## The outward shift of the neighbours, maximum shift of a host atom and defect formation energy of titanium vacancies

The table below lists the outward shift of the neighbours, maximum shift of a host atom and defect formation energy of 8 titanium vacancies, all calculated with PET-OMat-S in UPET.

```
crystal,crystal structure,defect,mean outward shift of neighbours (Å),max. shift of a host atom (Å),defect formation energy (eV)
TiO2,P2_1/c,"Ti vacancy, cell of 23 atoms",0.2,0.358,14.09
TiZn2O4,P4_322,"Ti vacancy, cell of 27 atoms",0.3,0.417,13.11
Ti2CN,R-3m,"Ti vacancy (next to 3 C and 3 N), cell of 31 atoms",0.1,0.091,5.73
Ti8C5,R-3m,"Ti vacancy (3-fold site), cell of 25 atoms",0.1,0.088,2.74
TiMoN2,P-6m2,"Ti vacancy, cell of 35 atoms",0.1,0.082,2.25
TiAl,P4/mmm,"Ti vacancy, cell of 31 atoms",0.0,0.045,1.85
TiSi2,Cmcm,"Ti vacancy, cell of 29 atoms",-0.1,0.169,1.30
Ti4Al11Ni,P4mm,"Ti vacancy (site 3 of 4), cell of 31 atoms",-0.1,0.176,1.13
```

- Of all the crystals in the table, the Ti vacancy in TiO2 has the highest defect formation energy, at 14.09 eV, and the Ti vacancy in Ti4Al11Ni has the lowest, at 1.13 eV.
- Crystals with a higher defect formation energy tend to have a larger outward shift of the neighbours as well.
- One exception is the Ti vacancy in TiO2. Its defect formation energy of 14.09 eV is higher than the 13.11 eV of the Ti vacancy in TiZn2O4, but its outward shift of the neighbours, at 0.2 Å, is smaller than that of the Ti vacancy in TiZn2O4, at 0.3 Å.

The defects considered here are neutral, and their energies refer to atoms exchanged with the pure elements.